### Table of change in volume per atom and density of states near the Fermi level for point defects in crystals that contain arsenic

Tblite was used with GFN1-xTB to calculate change in volume per atom and density of states near the Fermi level. The calculations cover 6 point defects in crystals that contain arsenic. The table below gives the results.

```
crystal,crystal structure,defect,change in volume (%),DOS within 0.4 eV of the Fermi level (states/eV per atom)
B6AsP2N3,Cm,"Ge-doped, cell of 24 atoms",2.0,0.06
B4AsN3,Pmm2,6.25% Ge,6.1,0.10
B4AsPN2,P1,12.5% C,0.4,0.11
B3AsN2,P3m1,"Se-doped, cell of 24 atoms",1.6,0.13
B2AsN,Pm,16.7% Si,29.3,0.15
B5As2N3,R3m,25% Sn,1.6,0.15
```

In this table, the density of states near the Fermi level and the change in volume per atom show no clear relation.